The following table holds the lattice parameter a and minimum direct gap of 12 crystals of space group R3m. Each value was obtained from an r2SCAN+D3(BJ) calculation in GPAW.

```
crystal,a (Å),minimum direct gap (eV)
Cd2TeSe,4.456,0.68
ZnCdSe2,4.126,1.23
HgSnSe2,4.197,0.51
SnSeS,3.668,0.61
WS2,3.170,1.98
AlInO3,3.147,1.24
Ga2CS,3.491,1.65
AlBP2,3.514,1.85
ZrSeS,3.623,1.17
AlBAs2,3.679,0.92
AlBSbAs,3.837,1.51
CdPbTe2,4.527,0.97
```

On the whole, the crystals with the larger minimum direct gap are those with the smaller lattice parameter a. The tendency does not hold for ZnCdSe2 and SnSeS. Although the minimum direct gap is larger for ZnCdSe2, at 1.23 eV compared with 0.61 eV, its lattice parameter a of 4.126 Å is larger than the 3.668 Å of SnSeS. A mean minimum direct gap of 0.84 eV holds for the 5 crystals that contain selenium. The rest have a mean of 1.45 eV.